## Calculated formation energy, volume per atom and density for crystals of space group P4mm

Here are 14 crystals of space group P4mm with their formation energy, volume per atom and density. Every value comes from a MACE-MPA-0+D3(BJ) calculation in MACE.

| crystal | formation energy (eV/atom) | volume per atom (Å³) | density (g/cm³) |
|---|---|---|---|
| MgSnO2 | -1.9324 | 17.13 | 4.2 |
| SrCaTi2O6 | -3.3550 | 11.84 | 4.5 |
| KNbO3 | -2.6575 | 13.33 | 4.5 |
| Ca2TiSnO6 | -2.8432 | 12.60 | 4.5 |
| CsTlICl | -1.5132 | 45.29 | 4.6 |
| Sr2ZrTiO6 | -3.4032 | 13.44 | 5.1 |
| BaSrTi2O6 | -3.3538 | 12.51 | 5.5 |
| Zn3Sn5O8 | -1.3628 | 16.77 | 5.7 |
| Sr2ZrSnO6 | -2.9515 | 14.07 | 5.7 |
| Ba2ZrTiO6 | -3.3913 | 14.18 | 6.0 |
| CdSn3O4 | -1.3166 | 17.73 | 6.2 |
| KYTaBiO6 | -2.5794 | 15.21 | 6.7 |
| CdSnO2 | -1.1597 | 16.06 | 6.8 |
| AlBiO3 | -2.3393 | 11.97 | 7.9 |

Sort by volume per atom and the formation energy mostly climbs along, though a few crystals step out of line. The trend fails for Ba2ZrTiO6 and AlBiO3. Ba2ZrTiO6 leads in volume per atom, 14.18 Å³ to 11.97 Å³, and yet its formation energy of -3.3913 eV/atom is lower than the -2.3393 eV/atom of AlBiO3. Same volume per atom roughly, 11.84 Å³ for SrCaTi2O6 and 11.97 Å³ for AlBiO3, but a clear gap in formation energy, -3.3550 eV/atom against -2.3393 eV/atom.

Keep in mind that these calculations say nothing about whether each crystal can be made. Some are known only on paper.